**Computed formation energy, mean nearest-neighbour distance and density for crystals of space group P-6m2**

All values in the table were calculated with rev-vdW-DF2 using VASP. They cover the formation energy, mean nearest-neighbour distance and density of 15 crystals of space group P-6m2.

| crystal | formation energy (eV/atom) | mean nearest-neighbour distance (Å) | density (g/cm³) |
|---|---|---|---|
| GaB3PN3 | 1.36 | 1.7879 | 2.68 |
| CaInH2N | 0.06 | 2.2019 | 2.81 |
| ScB2N3 | 0.18 | 1.7295 | 2.83 |
| BAs | 0.42 | 1.9563 | 3.89 |
| ScInAsI | -0.67 | 2.7550 | 4.67 |
| BSb | 0.88 | 2.1568 | 4.82 |
| GaN | -0.23 | 1.8578 | 5.10 |
| GeSnN2 | 0.64 | 2.0254 | 5.74 |
| WSnS4 | -0.49 | 2.5110 | 5.94 |
| ReSnS4 | -0.26 | 2.5056 | 5.96 |
| TaSnTe2S2 | -0.28 | 2.7315 | 7.00 |
| TiMo3Te8 | -0.33 | 2.7432 | 7.30 |
| ZnPbBiCl | -0.36 | 2.8771 | 7.68 |
| ReTeSe | 0.09 | 2.6210 | 9.54 |
| NiRu5 | 0.05 | 2.5936 | 11.89 |

The largest mean nearest-neighbour distance belongs to ZnPbBiCl and the smallest mean nearest-neighbour distance to ScB2N3. A larger mean nearest-neighbour distance mostly goes with a lower formation energy. The trend does not hold for BSb compared with ScB2N3. With a mean nearest-neighbour distance of 2.1568 Å against 1.7295 Å, BSb still has the higher formation energy, 0.88 eV/atom against 0.18 eV/atom.